# Results for crystals of three elements: mean nearest-neighbour distance and density of states near the Fermi level

Below are mean nearest-neighbour distance and density of states near the Fermi level for 9 crystals of three elements. All numbers come from our own r2SCAN+D3(BJ)-ATM calculations in the unnamed plane-wave code.

| crystal | mean nearest-neighbour distance (Å) | DOS within 0.2 eV of the Fermi level (states/eV per atom) |
|---|---|---|
| NaAlTe2 (Amm2) | 2.77 | 0.393 |
| DyZnTl (P6_3/mmc) | 2.87 | 1.296 |
| Ga2SeS2 (P-3m1) | 2.29 | 0.142 |
| HfTaSe4 (P2/m) | 2.61 | 0.345 |
| InCuO2 (P3m1) | 2.06 | 0.402 |
| TiAl2Ag (P4/mmm) | 2.80 | 0.483 |
| NbSiO4 (Cmmm) | 1.82 | 0.188 |
| CuBiH4 (Cmmm) | 1.76 | 0.176 |
| NbMoS4 (P-6m2) | 2.44 | 0.426 |

The density of states near the Fermi level and the mean nearest-neighbour distance tend to rise together here: a higher density of states near the Fermi level usually comes with a larger mean nearest-neighbour distance. Compare InCuO2 with HfTaSe4: the density of states near the Fermi level of InCuO2 is higher (0.402 states/eV per atom against 0.345 states/eV per atom), and still its mean nearest-neighbour distance is smaller, at 2.06 Å against 2.61 Å.